### Computed maximum zone-centre phonon frequency without LO shift, elastic constant C44, estimated Vickers hardness and elastic constant C11 for crystals of space group R3m that contain phosphorus

Using UPET 0.3.1 at the PET-MAD-S 1.6 level, the maximum zone-centre phonon frequency without LO shift, elastic constant C44, estimated Vickers hardness and elastic constant C11 were worked out for 9 crystals of space group R3m that contain phosphorus, as the table shows.

```
crystal	max. phonon at Γ, no LO shift (cm⁻¹)	C44 (GPa)	estimated Vickers hardness (GPa)	C11 (GPa)
In5Sb2As2P	313.0	20.7	3.5	86.05
Al7AsP6	481.2	40.9	7.0	148.80
Al2AsP	413.0	38.3	6.5	138.91
Al5Sb2As2P	422.9	31.7	5.2	110.12
In5Sb3P2	310.9	19.9	3.4	81.47
Al3B2As3P2	728.4	53.1	9.1	167.19
Al5B2As5P2	623.3	47.9	7.9	151.37
B2PN	1006.8	177.4	24.5	388.53
AlInB2P4	747.9	43.2	8.2	160.37
```

Broadly, the crystals with the higher estimated Vickers hardnesses were also those with the higher maximum zone-centre phonon frequencies without LO shift. Not every pair followed this tendency. Al2AsP had the higher estimated Vickers hardness (6.5 GPa against 5.2 GPa for Al5Sb2As2P), yet its maximum zone-centre phonon frequency without LO shift was lower: 413.0 cm⁻¹ against 422.9 cm⁻¹. The maximum zone-centre phonon frequency without LO shift ranged from 310.9 cm⁻¹ for In5Sb3P2 to 1006.8 cm⁻¹ for B2PN.